Listed are 8 films that contain bismuth with their work function and density of states near the Fermi level, all calculated with PBEsol as implemented in SIESTA. Before these calculations, all structures had been relaxed with PBE.

```
crystal          crystal structure                     film  work function (eV)  DOS within 0.2 eV of the Fermi level (states/eV per atom)
PtBiTe(001)                  P2_13                   13.5 Å                 4.3                                                       0.41
GaBi(100)                   P4/nmm                   11.7 Å                 4.0                                                       0.45
SnBi2(11-20)                     –  14 Å, Sn at the surface                 4.0                                                       0.48
In2Ni3Bi2(110)                C2/m                    4.0 Å                 4.0                                                       0.74
AlCo2Bi(001)                  P2_1                   15.0 Å                 3.9                                                       1.49
Fe2CuAuBi2(001)              P-4m2                   22.7 Å                 3.8                                                       1.03
BaPd2BiSb(010)                Pmm2                    7.3 Å                 3.5                                                       0.82
Li5Bi(10-10)                   R32                    6.1 Å                 2.4                                                       0.40
```

PtBiTe(001) has the largest work function in the table (4.3 eV), and Li5Bi(10-10) has the smallest work function (2.4 eV). Sorting by density of states near the Fermi level does not bring the work functions into any clear order.